### Computed effective electron mass and density for crystals that contain silicon

I computed the effective electron mass and density for 9 crystals that contain silicon with r2SCAN, using the unnamed code, and collect the results in the following table.

| crystal | structure | electron mass (mₑ) | density (g/cm³) |
|---|---|---|---|
| SiSnPb2O8 | Immm | 0.151 | 8.02 |
| Ba2SiGeO6 | Fm-3m | 0.156 | 6.85 |
| Cd2SiGeO6 | R3 | 0.267 | 6.46 |
| Si2SnCO8 | Cmmm | 0.383 | 4.95 |
| SiGe5N8 | R-3m | 0.385 | 6.21 |
| MgSiO3 | P2_1/c | 0.436 | 3.21 |
| SiS2 | I-42d | 0.512 | 2.28 |
| SiCN2 | Pmn2_1 | 0.589 | 3.17 |
| Si6GeSnO16 | C2 | 0.822 | 2.86 |

- I find the highest density for SiSnPb2O8 (8.02 g/cm³) and the lowest for SiS2 (2.28 g/cm³).
- In most cases, the crystal with the higher density has the smaller effective electron mass.
- The tendency does not hold for SiGe5N8 and Si2SnCO8: although the density of SiGe5N8 (6.21 g/cm³) is higher than that of Si2SnCO8 (4.95 g/cm³), the effective electron mass of SiGe5N8 (0.385 mₑ) is larger than that of Si2SnCO8 (0.383 mₑ).